Below you will find 8 crystals of space group Imma. Their volume per atom and band gap were computed with AM05 in SIESTA 5.4.2.

| crystal | volume per atom (Å³) | band gap (eV) |
|---|---|---|
| MgZnSiO4 | 9.6 | 3.127 |
| MgZnSnO4 | 11.6 | 0.858 |
| Mg2SnO4 | 12.0 | 2.399 |
| AlGaH6 | 12.3 | 0.889 |
| SrHfO3 | 13.6 | 3.923 |
| ZrAlCu | 15.9 | 0.000 |
| ZrAlAg | 17.9 | 0.000 |
| TiSnS4 | 21.8 | 0.000 |

Crystals with a larger volume per atom tend to have a smaller band gap, though not in every case. An example that breaks the pattern: SrHfO3 (volume per atom 13.6 Å³, band gap 3.923 eV) and MgZnSnO4 (volume per atom 11.6 Å³, band gap 0.858 eV). Although the volume per atom of SrHfO3 is larger, its band gap is larger.

Crystals that contain oxygen (4 of them) have a mean volume per atom of 11.7 Å³, whereas the other crystals average 17.0 Å³. The largest volume per atom in the table belongs to TiSnS4 (21.8 Å³). The smallest volume per atom belongs to MgZnSiO4 (9.6 Å³).